The density of states near the Fermi level, lattice parameter a and formation energy of 6 crystals of the CdI2 type are tabulated below. I obtained them from calculations with r2SCAN+rVV10, carried out in the unnamed plane-wave code.

| crystal | DOS within 0.2 eV of the Fermi level (states/eV per atom) | a (Å) | formation energy (eV/atom) |
|---|---|---|---|
| PtTe2 | 0.38 | 4.04 | -0.4262 |
| VTe2 | 0.73 | 3.71 | -0.4368 |
| FeBr2 | 0.82 | 3.70 | -0.8733 |
| NiSe2 | 0.44 | 3.54 | -0.3401 |
| MoTe2 | 0.34 | 3.52 | -0.1161 |
| Se2C | 0.57 | 3.09 | 1.4429 |

The lattice parameter a ranges from 3.09 Å for Se2C to 4.04 Å for PtTe2. In general, a larger lattice parameter a goes with a lower formation energy in this set, with some exceptions.

Not every crystal fits. Compared with FeBr2, PtTe2 has a larger lattice parameter a (4.04 Å versus 3.70 Å) but a higher formation energy (-0.4262 eV/atom versus -0.8733 eV/atom). I split the table into the 3 crystals that contain tellurium and the remainder. The mean lattice parameter a is 3.76 Å in the first group and 3.44 Å in the second.